**Table of surface energy and mean nearest-neighbour distance for films that contain sulfur**

Each of the 17 films that contain sulfur below is given with its surface energy and mean nearest-neighbour distance. These were calculated with SevenNet-0 in SevenNet.

```
crystal           crystal structure    film  surface energy (J/m²)  mean nearest-neighbour distance (Å)
BaPbS2(11-20)                  R-3m   6.5 Å                   0.56                                2.935
ThS(110)                  rock salt   6.0 Å                   0.88                                2.792
Pb2SeS(11-20)                  R-3m   8.5 Å                   0.22                                2.781
YTlS2(11-20)                   R-3m   7.9 Å                   0.59                                2.750
Sn5Se3S2(11-20)                R-3m   8.4 Å                   0.12                                2.735
NaBiSeS(100)                 Pmn2_1   6.3 Å                   0.18                                2.718
ScS(001)                  rock salt  15.4 Å                   0.47                                2.562
CdHgSeS(11-20)                  R3m   8.6 Å                   0.20                                2.557
ZrS(110)                     P4/nmm   5.1 Å                   0.38                                2.526
CdHgS2(11-20)                   R3m   6.3 Å                   0.27                                2.513
Mg2ZnCdS4(11-20)               R-3m   7.4 Å                   0.54                                2.422
Ag2GeTeS2(100)                 Imm2   4.1 Å                   0.16                                2.355
VS(100)                        Pnma  11.7 Å                   1.02                                2.305
TaCuS3(001)                    Pnma  11.7 Å                   0.17                                2.299
Zn2BeSe2S(11-20)               P3m1   3.8 Å                   0.16                                2.212
LiCuS(11-20)               P6_3/mmc   3.9 Å                   0.34                                2.178
Zn3Be3Se2S4(010)                 Cm  11.2 Å                   0.38                                2.165
```

No clear link between mean nearest-neighbour distance and surface energy appears in these data. ThS(110) and Pb2SeS(11-20) nearly match in mean nearest-neighbour distance, at 2.792 Å and 2.781 Å. They differ clearly in surface energy, at 0.88 J/m² and 0.22 J/m². At 2.935 Å, the mean nearest-neighbour distance of BaPbS2(11-20) is the largest here. The mean nearest-neighbour distance of Zn3Be3Se2S4(010), 2.165 Å, is the smallest.